## Volume per atom and density of crystals of space group P3m1

This table covers volume per atom and density for 12 crystals of space group P3m1. The numbers come from calculations. They were run in SIESTA 5.4.2 with LDA. The mean atomic mass comes straight from the chemical formula. It is not part of the calculations.

| crystal | mean atomic mass (u) | volume per atom (Å³) | density (g/cm³) |
|---|---|---|---|
| InCoAgPd3 | 100.1 | 14.754 | 11.271 |
| TiWMo2Te8 | 120.4 | 24.617 | 8.119 |
| ZrWSeS3 | 75.0 | 19.447 | 6.407 |
| MgAg | 66.1 | 17.779 | 6.172 |
| Ti2TeSe3 | 76.7 | 22.262 | 5.722 |
| GaIn2SbP2 | 80.5 | 26.143 | 5.114 |
| GaIn5P6 | 69.1 | 24.085 | 4.767 |
| Al5InN6 | 27.8 | 11.006 | 4.196 |
| Na2CuBr2Cl | 50.8 | 20.721 | 4.071 |
| SiGe | 50.4 | 21.168 | 3.950 |
| Al5GaN6 | 24.1 | 10.384 | 3.847 |
| GaB2P3 | 30.7 | 14.008 | 3.640 |

Among these crystals, InCoAgPd3 has the highest density. GaB2P3 has the lowest one. The density and the mean atomic mass tend to rise together. A higher density usually comes with a higher mean atomic mass. Some crystals may not follow. An exception is ZrWSeS3 compared with GaIn2SbP2. Its density is higher: 6.407 g/cm³ versus 5.114 g/cm³. Its mean atomic mass is lower: 75.0 u versus 80.5 u. GaIn2SbP2 has the heavier atoms. Yet it is the less dense of the two. The reason is volume. Each atom of GaIn2SbP2 takes up 26.143 Å³, against 19.447 Å³ for ZrWSeS3. Density is mean atomic mass over volume per atom. The extra volume more than makes up for the extra mass.